Surface energy and minimum direct gap, computed for films that contain scandium

The table lists surface energy and minimum direct gap for 16 films that contain scandium. All values were calculated at the LDA level with VASP.

| crystal | crystal structure | film | surface energy (J/m²) | minimum direct gap (eV) |
|---|---|---|---|---|
| Sc3Ga2N5(100) | C2/m | 3.5 Å | 2.048 | 0.33 |
| Sc3AlInN5(110) | I4mm | 4.4 Å | 1.245 | 0.76 |
| CsSc3Au2Te6(110) | C2/m | 4.0 Å | 0.483 | 0.80 |
| ScGaN2(11-20) | R-3m | 7.7 Å | 2.597 | 0.81 |
| YScAlN3(11-20) | P3m1 | 7.9 Å | 2.467 | 0.89 |
| Sc2InN3(11-20) | P3m1 | 3.4 Å | 1.624 | 1.46 |
| ScAlCu2O4(11-20) | P-3m1 | 4.5 Å | 1.399 | 1.55 |
| ScInCdO4(11-20) | R3m | 6.8 Å | 1.185 | 1.68 |
| ScAlN2(11-20) | R3m | 8.1 Å | 1.717 | 1.95 |
| ScInO3(0001) | R-3 | 4.7 Å | 1.514 | 2.14 |
| La2YScO6(010) | Cm | 5.6 Å | 1.292 | 2.59 |
| LaYSc2O6(010) | Cm | 6.8 Å | 1.393 | 2.73 |
| ScTaO4(001) | P2/c | 7.6 Å | 1.751 | 2.92 |
| LuScO3(11-20) | P3m1 | 3.4 Å | 1.563 | 3.22 |
| ScAlO3(11-20) | R-3 | 5.0 Å | 1.738 | 3.59 |
| Sc2TiSiO7(010) | Cm | 8.6 Å | 1.464 | 3.88 |

The largest value of minimum direct gap belongs to Sc2TiSiO7(010) (3.88 eV), the smallest to Sc3Ga2N5(100) (0.33 eV). Minimum direct gap and surface energy show no clear relation in this table. For the 9 entries that contain oxygen, the mean minimum direct gap is 2.70 eV. It is 1.00 eV for all other entries. With minimum direct gap values of 0.80 eV and 0.81 eV, CsSc3Au2Te6(110) and ScGaN2(11-20) are close in minimum direct gap. Their surface energy differs clearly: 0.483 J/m² against 2.597 J/m².